What follows is a table of 12 crystals of space group I-42d together with their Young's modulus, elastic constant C33 and lattice parameter c, each value calculated with LDA in CP2K.

```
crystal  Young's modulus (GPa)  C33 (GPa)   c (Å)
Si2SnC                     199     178.41   9.719
In2AsP                      79      90.90  11.876
GaAgSe2                     56      78.42  11.065
InCuSe2                     65      87.96  11.514
ZnGeSb2                     78      83.73  11.996
GeS2                        45      59.03   9.170
CdSnSb2                     55      64.17  12.755
TlAgSe2                     38      65.53  12.143
CuInS2                      77     104.75  10.946
AgGaS2                      63      93.31  10.452
ZnSnSb2                     69      75.91  12.464
CdSnAs2                     70      80.62  11.875
```

Looking at the Young's modulus column, Si2SnC stands at the top with 199 GPa, whereas TlAgSe2, at 38 GPa, has the lowest Young's modulus of the table. As a broad tendency, the crystals with a higher Young's modulus are also the ones with a higher elastic constant C33, though not in every case. The comparison between ZnGeSb2 and AgGaS2 departs from this pattern, since ZnGeSb2 has the higher Young's modulus, 78 GPa against 63 GPa, while its elastic constant C33 is lower, 83.73 GPa against 93.31 GPa.